### Calculated maximum zone-centre phonon frequency without LO shift, mean nearest-neighbour distance, minimum optical phonon frequency and formation energy for crystals that contain strontium

The table below lists the maximum zone-centre phonon frequency without LO shift, mean nearest-neighbour distance, minimum optical phonon frequency and formation energy of 10 crystals that contain strontium, all calculated with PBE in VASP.

| crystal | max. phonon at Γ, no LO shift (cm⁻¹) | mean nearest-neighbour distance (Å) | min. optical phonon at Γ (cm⁻¹) | formation energy (eV/atom) |
|---|---|---|---|---|
| SrGeN2 (P4/nmm) | 712 | 2.065 | 106.7 | -0.36 |
| Sr4PdO6 (R-3c) | 501 | 2.261 | 77.4 | -2.22 |
| Sr2IN (R-3m) | 337 | 2.879 | 60.3 | -1.14 |
| SrSnSe2 (R-3m) | 143 | 3.097 | 45.0 | -1.21 |
| SrCaTi2O6 (P4mm) | 802 | 2.031 | 44.1 | -3.14 |
| SrHfTiPbO6 (F-43m) | 812 | 2.162 | -120.4 | -2.85 |
| SrCaHf2O6 (P4/mmm) | 801 | 2.230 | -131.4 | -3.32 |
| BaSrVSnO6 (P3m1) | 620 | 2.129 | -132.2 | -2.25 |
| SrHfTiSnO6 (F-43m) | 820 | 2.157 | -143.0 | -2.80 |
| SrTi2SnO6 (I-42m) | 771 | 2.108 | -170.8 | -2.69 |

In most cases, the crystal with the higher maximum zone-centre phonon frequency without LO shift has the lower formation energy. Compare SrHfTiSnO6 with SrCaHf2O6. Although SrHfTiSnO6 has the higher maximum zone-centre phonon frequency without LO shift of the two (820 cm⁻¹ against 801 cm⁻¹), its formation energy of -2.80 eV/atom is higher than the -3.32 eV/atom of SrCaHf2O6. The maximum zone-centre phonon frequency without LO shift ranges from 143 cm⁻¹ for SrSnSe2 to 820 cm⁻¹ for SrHfTiSnO6. If we take only the 7 crystals that contain oxygen, we find a mean maximum zone-centre phonon frequency without LO shift of 732 cm⁻¹, compared with 397 cm⁻¹ for all others. The phonon frequencies listed here include negative numbers. These should be read as imaginary frequencies, which mean that this form of the structure is not stable.